In the following table, 8 point defects in crystals that contain tellurium are compared by their gap between filled and empty levels and maximum shift of a host atom. These values come from calculations with PBE+D4 in CP2K.

| crystal | crystal structure | defect | gap between filled and empty levels (eV) | max. shift of a host atom (Å) |
|---|---|---|---|---|
| Cd2TeS | R3m | H interstitial, cell of 29 atoms | 0.000 | 0.628 |
| Cd3Hg2Te3Se2 | R3m | Te-on-Se antisite (next to 4 Cd), cell of 30 atoms | 0.000 | 0.137 |
| Te | P3_221 | O interstitial, cell of 28 atoms | 0.024 | 0.426 |
| Cd5HgTe3S3 | Pm | Cd vacancy (site 2 of 5), cell of 23 atoms | 0.353 | 1.258 |
| ZnCd2Te2Se | P3m1 | Zn vacancy, cell of 23 atoms | 0.000 | 0.447 |
| BiTeCl | P6_3mc | Te vacancy, +1.6% biaxial strain in the (0001) plane, cell of 23 atoms | 0.738 | 0.354 |
| Cd4Te2SeS | R3m | S-on-Se antisite, cell of 32 atoms | 0.051 | 0.107 |
| Cd8Te6SeS | Pmm2 | Te vacancy (site 3 of 3), cell of 31 atoms | 1.207 | 0.941 |

The maximum shift of a host atom ranges from 0.107 Å for the S-on-Se antisite in Cd4Te2SeS up to 1.258 Å for the Cd vacancy in Cd5HgTe3S3. For this set of crystals, the maximum shift of a host atom does not follow the gap between filled and empty levels in any obvious way.